Calculations with PBEsol, run in VASP, supplied the ionisation energy and electron affinity of the 14 films that contain nitrogen collected in the table below. These calculations started from structures already relaxed with PBE.

| crystal | crystal structure | film | ionisation energy (eV) | electron affinity (eV) |
|---|---|---|---|---|
| YSc2N3(010) | Immm | 4.7 Å | 3.180 | 2.73 |
| YAlN2(11-20) | R3m | 5.1 Å | 3.611 | 2.66 |
| La4Se3N2(100) | Pnnm | 14.4 Å | 3.285 | 2.70 |
| Si3N4(0001) | P6_3/m | 7.3 Å | 5.808 | 3.98 |
| Sc2AlN3(10-10) | P-3m1 | 8.1 Å | 3.972 | 3.21 |
| BN(11-20) | wurtzite | 3.8 Å | 6.253 | 4.15 |
| NbN(110) | I4_1md | 6.2 Å | 3.007 | 2.89 |
| In2PN(11-20) | P3m1 | 9.7 Å | 5.099 | 4.79 |
| SiGeN2O(010) | Cc | 8.5 Å | 6.609 | 4.39 |
| Al3AsN2(100) | Imm2 | 9.9 Å | 5.207 | 3.93 |
| ScAlN2(110) | P4/mmm | 6.5 Å | 3.690 | 2.49 |
| B2PN(11-20) | R3m | 7.3 Å | 5.060 | 4.92 |
| ScAl2N3(0001) | P-3m1 | 12.7 Å | 4.139 | 1.44 |
| Ge3N4(0001) | P6_3/m | 6.2 Å | 6.233 | 5.17 |

- As a rule, crystals with a larger electron affinity here also have a higher ionisation energy, though the pattern is not without exceptions.
- Not every crystal follows suit. Although NbN(110) exceeds ScAl2N3(0001) in electron affinity, with 2.89 eV against 1.44 eV, its ionisation energy of 3.007 eV is lower than that of ScAl2N3(0001), which is 4.139 eV.
- Another counterexample comes from YSc2N3(010) and ScAlN2(110). Although YSc2N3(010) has a larger electron affinity (2.73 eV versus 2.49 eV), its ionisation energy is lower than that of ScAlN2(110), at 3.180 eV against 3.690 eV.
- A mean electron affinity of 2.47 eV for the 4 crystals that contain scandium stands against 3.96 eV for all the others.
- The largest electron affinity in the table belongs to Ge3N4(0001), at 5.17 eV, while ScAl2N3(0001) sits at the other end with 1.44 eV.